**Computed data for crystals of three elements: minimum direct gaps**

The table lists the calculated minimum direct gaps of 9 crystals of three elements, obtained with HSE06 in VASP. The structures had been relaxed with PBE before these calculations. The mean atomic mass follows from the formula and is not a calculated result.

| crystal | structure | mean atomic mass (u) | minimum direct gap (eV) |
|---|---|---|---|
| TiSiO4 | Pmma | 23.32 | 4.902 |
| Hf3SiO8 | C2/m | 57.63 | 4.263 |
| RbLi2H3 | P-3m1 | 17.06 | 3.512 |
| HfSnO4 | P-4m2 | 60.20 | 3.343 |
| Si2P2O | Cmc2_1 | 26.82 | 2.527 |
| Al4InSb5 | Imm2 | 83.15 | 1.570 |
| ZrPdSn | half-Heusler | 105.45 | 1.435 |
| Sc2GeTe4 | I-4m2 | 96.13 | 0.847 |
| CdHg2S3 | P3m1 | 101.63 | 0.794 |

The minimum direct gap ranges from 0.794 eV for CdHg2S3 to 4.902 eV for TiSiO4. A higher mean atomic mass mostly goes with a smaller minimum direct gap. Against this tendency, TiSiO4 has a higher mean atomic mass than RbLi2H3 (23.32 u and 17.06 u) and still a larger minimum direct gap (4.902 eV and 3.512 eV). For the 4 crystals that contain oxygen, the mean minimum direct gap is 3.759 eV, compared with 1.632 eV for the rest.